**Density of states near the Fermi level and formation energy for crystals that contain silicon**

For 10 crystals that contain silicon, the table lists density of states near the Fermi level and formation energy as calculated at the r2SCAN level in GPAW. The mean atomic mass is not a calculated result but follows directly from the formula.

| crystal | structure | DOS within 0.2 eV of the Fermi level (states/eV per atom) | formation energy (eV/atom) | mean atomic mass (u) |
|---|---|---|---|---|
| Ti2W3Si4 | C2/m | 0.502 | -0.194 | 84.40 |
| TiTa2NbSi4 | Pmm2 | 0.412 | -0.337 | 76.88 |
| HfCoNiSi2 | C2/m | 0.675 | -0.708 | 70.46 |
| CoNiPtSi3 | Pmm2 | 0.522 | -0.291 | 66.16 |
| Si5Pb | P3m1 | 0.090 | 0.219 | 57.94 |
| Si3Ge4C | P3m1 | 0.078 | 0.335 | 48.35 |
| Si3Sn2C3 | Cm | 0.099 | 0.493 | 44.71 |
| MnSi2 | fluorite | 0.458 | -0.018 | 37.04 |
| TiCoSi4 | Amm2 | 0.535 | -0.185 | 36.52 |
| Ti4Si3C | Fmmm | 0.452 | -0.145 | 35.97 |

On the whole, the formation energy falls as the density of states near the Fermi level rises, though not for every pair. TiCoSi4 and TiTa2NbSi4 go against this: TiCoSi4 has the higher density of states near the Fermi level of the two (0.535 states/eV per atom against 0.412 states/eV per atom), yet its formation energy is higher (-0.185 eV/atom against -0.337 eV/atom).

The formation energy ranges from -0.708 eV/atom for HfCoNiSi2 to 0.493 eV/atom for Si3Sn2C3. I find a mean formation energy of -0.395 eV/atom for the 3 crystals that contain cobalt and of 0.050 eV/atom for the remainder.